Listed below are 9 films that contain magnesium with their ionisation energy, electron affinity and minimum direct gap. All values were computed with PBE+D3(BJ) using Quantum ESPRESSO. All calculations use structures previously relaxed with PBE.

```
crystal             crystal structure                     film  ionisation energy (eV)  electron affinity (eV)  minimum direct gap (eV)
MgO(001)                    rock salt                   17.0 Å                     5.2                    1.59                     3.65
Mg3Te2Se(10-10)                     –  12 Å, Se at the surface                     5.8                    3.47                     2.43
Mg2SO(110)                     P4/mmm                   19.4 Å                     5.6                    2.49                     3.06
Mg2Zn8Te5S5(11-20)                  –   8 Å, Te at the surface                     5.6                    3.33                     2.27
MgZn4S5(11-20)                      –    8 Å, S at the surface                     6.2                    3.53                     2.65
Mg3Te2S(10-10)                      –   12 Å, S at the surface                     5.7                    3.38                     2.36
MgZnO2(11-20)                    P3m1                    9.9 Å                     5.8                    3.71                     2.07
MgSiN2(11-20)                     R3m                    4.6 Å                     5.0                    3.77                     1.39
MgTe(10-10)                         –  12 Å, Te at the surface                     5.8                    3.38                     2.43
```

MgO(001) has the largest minimum direct gap in the table, 3.65 eV. The smallest is that of MgSiN2(11-20), 1.39 eV. The table shows a broad inverse relation between minimum direct gap and electron affinity: a larger minimum direct gap usually accompanies a smaller electron affinity. The trend does not hold for MgZn4S5(11-20) relative to Mg2Zn8Te5S5(11-20): minimum direct gap 2.65 eV against 2.27 eV, electron affinity 3.53 eV against 3.33 eV. The crystal with the larger minimum direct gap thus has the larger electron affinity. For the 3 members that contain oxygen, the mean minimum direct gap is 2.93 eV. For all other members it is 2.25 eV.